For each of 7 films with (110) faces, the table gives electron affinity and band gap. The values come from calculations with PBEsol, carried out in GPAW 26.7.0. Lattice parameters and atomic positions come from an earlier relaxation with r2SCAN.

\begin{tabular}{lrrrr}
\hline
crystal & crystal structure & film & electron affinity (eV) & band gap (eV) \\
\hline
LiCl(110) & rock salt & 14.3 Å & 1.2 & 5.215 \\
Li3ICl2(110) & I4/mmm & 8.2 Å & 1.4 & 4.996 \\
AlN(110) & zinc blende & 4.7 Å & 3.5 & 1.633 \\
CaC2(110) & I4/mmm & 8.1 Å & 3.5 & 1.498 \\
Pb2SeS(110) & P4/mmm & 9.0 Å & 3.6 & 0.735 \\
InSb(110) & zinc blende & 11.5 Å & 3.9 & 0.575 \\
TiRuTe(110) & half-Heusler & 8.6 Å & 3.8 & 0.295 \\
\hline
\end{tabular}

Across the table, the band gap ranges from 0.295 eV for TiRuTe(110) to 5.215 eV for LiCl(110). Crystals with a larger band gap tend to have a smaller electron affinity. Against the trend, InSb(110), although its band gap (0.575 eV) is larger than that of TiRuTe(110) (0.295 eV), has an electron affinity of 3.9 eV, which is larger than the 3.8 eV of TiRuTe(110).